### Calculated gap between filled and empty levels and maximum atomic spin moment for point defects in crystals that contain cadmium

Using VASP with HSE06, the gap between filled and empty levels and maximum atomic spin moment were calculated for 10 point defects in crystals that contain cadmium, and the results are collected in the table below. Before these calculations, the crystal structures were relaxed with PBE, which is another method.

| crystal | crystal structure | defect | gap between filled and empty levels (eV) | max. spin moment of an atom (μB) |
|---|---|---|---|---|
| Cd2HgSeS2 | P3m1 | Mn-doped, cell of 24 atoms | 0.90 | 4.476 |
| CdF2 | fluorite | F interstitial, cell of 25 atoms | 1.02 | 0.649 |
| Zn3CdO4 | P3m1 | Zn vacancy (site 1 of 3), cell of 31 atoms | 0.21 | 0.413 |
| Cd5HgTe4Se2 | P3m1 | Bi-doped, cell of 36 atoms | 0.31 | 0.283 |
| CdS | wurtzite | As-doped, cell of 36 atoms | 0.56 | 0.279 |
| Mg2ZnCd3Te6 | C222 | 8.33% Sb | 0.14 | 0.258 |
| CdBr2 | – | Cd vacancy, sheet, cell of 35 atoms | 0.15 | 0.196 |
| Cs6ZnCdBr10 | I-42m | Br vacancy (next to 8 Br and 6 Cs), cell of 35 atoms | 0.00 | 0.097 |
| ZnCdTe2 | P3m1 | Al-doped, cell of 36 atoms | 0.00 | 0.062 |
| CsCdF3 | R-3m | Ca-doped, +3% biaxial strain in the (111) plane, cell of 40 atoms | 0.00 | 0.053 |

When the crystals are compared, those with a larger maximum atomic spin moment usually also show a larger gap between filled and empty levels, though there may be exceptions. The Zn vacancy in Zn3CdO4 and As-doped CdS go against this tendency. The Zn vacancy in Zn3CdO4 has the larger maximum atomic spin moment of the two (0.413 μB against 0.279 μB), but its gap between filled and empty levels (0.21 eV) is smaller than that of As-doped CdS (0.56 eV). Taking only the 4 crystals that contain zinc, the mean gap between filled and empty levels comes out as 0.09 eV, compared with 0.49 eV for the remaining ones.